Computed densities of states near the Fermi level of crystals that contain nitrogen

This table gives the densities of states near the Fermi level of 6 crystals that contain nitrogen. The values come from LDA calculations run in PySCF. The column with the mean atomic mass comes from the formula alone.

```json
[
  {"crystal": "HfTa2N3", "structure": "P-6", "DOS within 0.2 eV of the Fermi level (states/eV per atom)": 0.220, "mean atomic mass (u)": 97},
  {"crystal": "Ga4Sb3N", "structure": "Amm2", "DOS within 0.2 eV of the Fermi level (states/eV per atom)": 0.277, "mean atomic mass (u)": 82},
  {"crystal": "Ta2WN3", "structure": "P-6", "DOS within 0.2 eV of the Fermi level (states/eV per atom)": 0.348, "mean atomic mass (u)": 98},
  {"crystal": "Ta2RuN3", "structure": "P-6", "DOS within 0.2 eV of the Fermi level (states/eV per atom)": 0.596, "mean atomic mass (u)": 84},
  {"crystal": "Fe4N", "structure": "P-43m", "DOS within 0.2 eV of the Fermi level (states/eV per atom)": 1.182, "mean atomic mass (u)": 47},
  {"crystal": "Mn4N", "structure": "P-43m", "DOS within 0.2 eV of the Fermi level (states/eV per atom)": 1.252, "mean atomic mass (u)": 47}
]
```

The density of states near the Fermi level ranges from 0.220 states/eV per atom for HfTa2N3 to 1.252 states/eV per atom for Mn4N. The density of states near the Fermi level mostly falls as the mean atomic mass rises. Crystals with a higher mean atomic mass usually show a lower density of states near the Fermi level. Against the trend, the density of states near the Fermi level of Ta2WN3 is higher than that of HfTa2N3, at 0.348 states/eV per atom against 0.220 states/eV per atom. This holds although the mean atomic mass of Ta2WN3 is higher, at 98 u against 97 u. A mean density of states near the Fermi level of 0.388 states/eV per atom holds for the 3 crystals that contain tantalum. The remaining crystals give a mean of 0.904 states/eV per atom.